Crystals of two elements and their calculated shear modulus, density of states near the Fermi level and bulk modulus

This table gathers calculated values of the shear modulus, density of states near the Fermi level and bulk modulus for 11 crystals of two elements. All of them come from r2SCAN calculations run in VASP 6.6.1.

| crystal | structure | shear modulus (GPa) | DOS within 0.2 eV of the Fermi level (states/eV per atom) | bulk modulus (GPa) |
|---|---|---|---|---|
| CrB3 | R-3m | 202 | 0.166 | 268.46 |
| NbO | Pm-3m | 159 | 0.333 | 259.97 |
| OsO3 | ReO3 type | 124 | 0.382 | 248.53 |
| NbC | WC type | 95 | 0.784 | 279.45 |
| PtSi | P4/nmm | 87 | 0.123 | 195.89 |
| Ge3C | P-4m2 | 76 | 0.060 | 104.73 |
| Co4N | Pm-3m | 70 | 0.971 | 230.76 |
| Al2Cu | I4/mcm | 44 | 0.317 | 114.21 |
| LaH2 | fluorite | 37 | 0.301 | 64.54 |
| TiGe | rock salt | 35 | 0.254 | 118.49 |
| CeSn3 | Cu3Au type | 34 | 1.277 | 67.81 |

Looking at the bulk modulus column, NbC stands at the top with 279.45 GPa, whereas LaH2, at 64.54 GPa, has the lowest bulk modulus of the table. For most pairs of crystals in the table, the one whose bulk modulus is higher also has the higher shear modulus. A counterexample appears with NbC and NbO: with 279.45 GPa against 259.97 GPa, NbC has the higher bulk modulus, and still its shear modulus is lower, at 95 GPa compared with 159 GPa.